### Exercise: band gaps across crystals of two elements

Using GPAW with r2SCAN+D3(BJ), band gaps were computed for 8 crystals of two elements, and these values make up the table below. All geometries come from an earlier relaxation with PBE+D3(BJ). Unlike the other columns, the mean atomic mass comes from the chemical formula, not from the calculations.

| crystal | structure | band gap (eV) | mean atomic mass (u) |
|---|---|---|---|
| GaS | P6_3/mmc | 1.827 | 51 |
| CuI | wurtzite | 1.788 | 95 |
| GaSe | P6_3/mmc | 1.326 | 74 |
| SnSe2 | CdI2 type | 0.613 | 92 |
| SnSe2 | P6_3mc | 0.435 | 92 |
| GaTe | P6_3/mmc | 0.264 | 99 |
| Sb2Te3 | R-3m | 0.000 | 125 |
| SiTe2 | CdI2 type | 0.000 | 94 |

Band gap and mean atomic mass tend to move in opposite directions here, a larger band gap mostly coming with a lower mean atomic mass. Compare CuI with SnSe2 (P6_3mc). With 1.788 eV against 0.435 eV, CuI has the larger band gap, and still its mean atomic mass is higher: 95 u against 92 u. Averaged over the 3 crystals that contain tellurium, the band gap comes to 0.088 eV, compared with 1.198 eV for the rest. Going down a group for a single element gives the series GaS 1.827 eV, GaSe 1.326 eV, GaTe 0.264 eV, along which the band gap decreases at every step.